**Comparing ionisation energy, minimum direct gap and electron affinity in films with (100) faces that contain oxygen**

Here we look at 16 films with (100) faces that contain oxygen. For each one, the table gives the ionisation energy, minimum direct gap and electron affinity, calculated with HSE06 using VASP. Before these calculations, the crystal structures had been relaxed with PBEsol.

| crystal | crystal structure | film | ionisation energy (eV) | minimum direct gap (eV) | electron affinity (eV) |
|---|---|---|---|---|---|
| HfO2(100) | – | 7 Å, O at the surface | 6.8 | 5.327 | 1.6 |
| ZrO2(100) | P4_2/nmc | 7.2 Å | 6.9 | 5.135 | 1.8 |
| MgGeO3(100) | C2/m | 12.4 Å | 9.2 | 4.843 | 4.5 |
| HfTiO4(100) | C2/m | 12.1 Å | 8.4 | 4.777 | 3.7 |
| SiGeO4(100) | Cmmm | 12.1 Å | 9.3 | 4.717 | 4.6 |
| ZrGeO4(100) | I-4m2 | 5.7 Å | 7.5 | 4.440 | 3.2 |
| NaNO2(100) | Imm2 | 8.9 Å | 6.7 | 4.375 | 2.5 |
| GeO2(100) | rutile | 6.6 Å | 9.7 | 4.181 | 5.8 |
| AlNO4(100) | P2_1 | 11.6 Å | 8.7 | 3.797 | 4.9 |
| LiGaO2(100) | Pna2_1 | 10.8 Å | 6.8 | 3.595 | 3.2 |
| SnO2(100) | rutile | 7.2 Å | 9.1 | 3.357 | 6.0 |
| BaBiBrO2(100) | I4mm | 8.1 Å | 5.5 | 3.037 | 2.6 |
| GeSnO4(100) | Cmmm | 6.5 Å | 9.4 | 2.678 | 6.7 |
| Mg3ZnSnO5(100) | – | 9 Å, Sn at the surface | 6.2 | 2.168 | 4.4 |
| MgZnO2(100) | Pmmn | 7.5 Å | 5.7 | 2.120 | 3.6 |
| Y2TeO2(100) | I4/mmm | 7.8 Å | 3.3 | 1.387 | 1.9 |

Comparing any two crystals in the table, the one with the higher ionisation energy will usually have the larger electron affinity too. This is a general pattern rather than a rule without exceptions. One exception is given by ZrO2(100) and MgZnO2(100), with values of ionisation energy of 6.9 eV and 5.7 eV and values of electron affinity of 1.8 eV and 3.6 eV. Here the crystal with the higher ionisation energy, ZrO2(100), has the smaller electron affinity.

On average, the electron affinity is 5.7 eV for the 3 crystals that contain tin and 3.4 eV for all the others. Of all the crystals in the table, GeSnO4(100) has the largest electron affinity, at 6.7 eV, and HfO2(100) has the smallest electron affinity, at 1.6 eV. SiGeO4(100) and GeSnO4(100) have nearly the same ionisation energy, 9.3 eV and 9.4 eV, but their electron affinity differs clearly: 4.6 eV against 6.7 eV.